The values below were calculated, not measured. They cover band gap and volume per atom for 9 crystals of space group P2 and were obtained with r2SCAN in the unnamed plane-wave code.

```
crystal     band gap (eV)  volume per atom (Å³)
MgTiTa2O8           3.207                 10.97
NaInW2O8            3.503                 12.12
Hf3SnSe8            0.000                 25.48
MgHfTa2O8           4.515                 11.56
Hg6TeSe3S2          0.890                 27.47
TiVSi2Ge2           0.000                 14.15
Si4GeSn3            0.000                 25.53
Zn6TeSe3S2          1.003                 20.48
Cd6TeSe3S2          0.532                 25.38
```

On the whole, a larger volume per atom went with a smaller band gap in this table. The comparison of Hg6TeSe3S2 with TiVSi2Ge2 ran the other way. With 27.47 Å³ against 14.15 Å³, Hg6TeSe3S2 had the larger volume per atom, yet its band gap of 0.890 eV was larger than the 0.000 eV of TiVSi2Ge2. Down the group (Zn6TeSe3S2 20.48 Å³, Cd6TeSe3S2 25.38 Å³, Hg6TeSe3S2 27.47 Å³), the volume per atom went up step by step.